Here we have 13 crystals that contain arsenic, and for each of them the maximum atomic spin moment and formation energy as calculated with PBE+U. The calculations were run in VASP 6.6.1.

\begin{tabular}{lrr}
\hline
crystal & max. spin moment of an atom (μB) & formation energy (eV/atom) \\
\hline
NiPb2AsO6 (I4/mmm) & 1.8 & -1.37 \\
Rb3FeAs2O8 (C2/m) & 4.3 & -1.91 \\
KCoAs3O9 (Cc) & 2.8 & -1.71 \\
Cr3As2O8 (P2\_1/c) & 3.8 & -1.87 \\
NaFeAsO4 (R-3) & 3.8 & -1.73 \\
Zn2CrAs2O9 (P1) & 2.2 & -1.72 \\
Fe3AsO4F3 (R3) & 3.8 & -1.95 \\
GdAsP2 (C2/m) & 6.9 & -0.60 \\
CdCo2As2O8 (Fddd) & 2.7 & -1.54 \\
Ti2FeAs2O10 (P2\_1/c) & 3.8 & -2.41 \\
MnAsO4F (Pnma) & 3.2 & -1.78 \\
Rb2Co2As2O7 (Imm2) & 2.9 & -1.64 \\
EuAs2P8 (Cmc2\_1) & 6.7 & -0.21 \\
\hline
\end{tabular}

We see no systematic link between the maximum atomic spin moment and the formation energy among these crystals. No crystal in the table exceeds EuAs2P8 in formation energy, which reaches -0.21 eV/atom there, and none falls below Ti2FeAs2O10, at -2.41 eV/atom.